# Calculated mean nearest-neighbour distance, formation energy and density of crystals that contain tantalum

For 12 crystals that contain tantalum, mean nearest-neighbour distance, formation energy and density were computed with the unnamed plane-wave code at the r2SCAN level and are collected below. Mean atomic masses follow directly from the chemical formulae and were not computed.

```
crystal	mean atomic mass (u)	mean nearest-neighbour distance (Å)	formation energy (eV/atom)	density (g/cm³)
Ba2TaBiO6 (P4/mmm)	76.06	2.2523	-2.60	7.97
K2TaNbO6 (P4/mmm)	44.80	2.1607	-2.85	5.84
TaNbBi2O10 (Pm)	60.84	1.9451	-1.79	6.74
Ta2SiC (Pmc2_1)	100.50	2.2247	-0.19	11.90
TaRu3 (Cu3Au type)	121.04	2.7378	-0.20	13.85
TaW2MoCN3 (P3m1)	87.33	2.1644	-0.51	14.02
TaNb7C2N2 (Pm)	73.61	2.1742	-0.79	8.82
SrTa2O6 (P-31m)	60.61	2.0508	-3.26	6.98
TaNbRuC (P-6m2)	96.73	2.3223	-0.46	11.66
Ta3Ag (Cu3Au type)	162.68	2.9253	0.31	15.26
ZrTiTa2W2 (Pmna)	144.78	2.7463	0.16	13.37
Ta5VC6 (P-3m1)	85.65	2.2007	-0.70	13.20
```

Among all entries, Ta3Ag has the highest density at 15.26 g/cm³, while K2TaNbO6 has the lowest at 5.84 g/cm³. Where the mean atomic mass is higher, the density is usually higher too. This does not hold for Ta2SiC and TaW2MoCN3: Ta2SiC has the higher mean atomic mass (100.50 u against 87.33 u), but its density is lower (11.90 g/cm³ against 14.02 g/cm³). Because density is mean atomic mass over volume per atom, the larger volume per atom of Ta2SiC (14.03 Å³, against 10.35 Å³ for TaW2MoCN3) makes it less dense than TaW2MoCN3, even though its atoms are heavier.